Calculated formation energy and Fermi velocity of crystals of the CsCl type

Using VASP, the formation energy and Fermi velocity of 14 crystals of the CsCl type were calculated with r2SCAN+rVV10. The results are tabulated below.

```
crystal  formation energy (eV/atom)  mean Fermi velocity (×10⁵ m/s)
AgRe                          1.282                             5.2
CoPt                         −0.038                             4.6
NbAg                          0.560                             3.6
TiCo                         −0.428                             4.1
LaZn                         −0.326                             4.1
TaPt                         −0.304                             4.6
NbPt                         −0.307                             4.6
PbTe                         −0.254                             6.0
LaAg                         −0.256                             5.4
VPt                          −0.376                             3.2
LaCu                         −0.107                             5.7
FeNi                          0.039                             3.2
SiSn                          0.624                            14.3
FePd                         −0.011                             3.5
```

Within this set, the formation energy and the Fermi velocity vary without a clear connection.